## Calculated lattice parameter b and lattice parameter a of crystals of space group Pnma that contain platinum

The table below lists the lattice parameter b and lattice parameter a of 12 crystals of space group Pnma that contain platinum, as calculated with PBEsol in Quantum ESPRESSO.

| crystal | b (Å) | a (Å) |
|---|---|---|
| Pt2Si | 3.64 | 6.4181 |
| ZrPtSi | 3.88 | 6.5781 |
| PtGe | 3.70 | 5.7438 |
| NbPtSi | 3.81 | 6.3990 |
| TiPtSi | 3.78 | 6.2980 |
| YPt | 4.48 | 6.9391 |
| HfPtSi | 3.87 | 6.5401 |
| VPtSi | 3.81 | 6.0459 |
| Pt2Ge | 3.39 | 6.7156 |
| PtSi | 3.61 | 5.5809 |
| TaPtSi | 3.80 | 6.3832 |
| AlPt | 4.11 | 5.4114 |

Looking at the lattice parameter b column, YPt stands at the top with 4.48 Å, whereas Pt2Ge, at 3.39 Å, has the smallest lattice parameter b of the table. In this table, lattice parameter a and lattice parameter b show no clear relation to each other. With one element stepping down its group through TiPtSi 3.78 Å, ZrPtSi 3.88 Å, HfPtSi 3.87 Å, the lattice parameter b follows no single direction.